A computational survey of effective hole mass and density in crystals that contain yttrium

The following table summarizes calculated effective hole mass and density for 10 crystals that contain yttrium. The calculations employed PBEsol as implemented in VASP.

| crystal | structure | hole mass (mₑ) | density (g/cm³) |
|---|---|---|---|
| Y2AlIn2N5 | R-3m | 0.622 | 6.8 |
| BaY2HfO6 | R32 | 1.603 | 6.5 |
| Y2Sc6AlInN10 | Pm | 0.692 | 5.2 |
| Cs2Y2Hg2SeS5 | Amm2 | 0.558 | 5.3 |
| YSc2GaN4 | I-4m2 | 0.292 | 5.4 |
| Y2ZrHfO7 | Cm | 1.708 | 5.3 |
| KYSn2O6 | Amm2 | 1.605 | 5.8 |
| Y2CdSe4 | P3m1 | 1.562 | 4.4 |
| Y3AlN4 | Cm | 0.600 | 4.7 |
| Y3AlGa2In2N8 | Cm | 1.123 | 6.7 |

The highest density in the table, 6.8 g/cm³, belongs to Y2AlIn2N5, and the lowest, 4.4 g/cm³, to Y2CdSe4. A comparison of the effective hole mass with the density yields no discernible pattern across this set. For the 3 entries that contain indium, the mean density amounts to 6.2 g/cm³, as against 5.3 g/cm³ for the rest.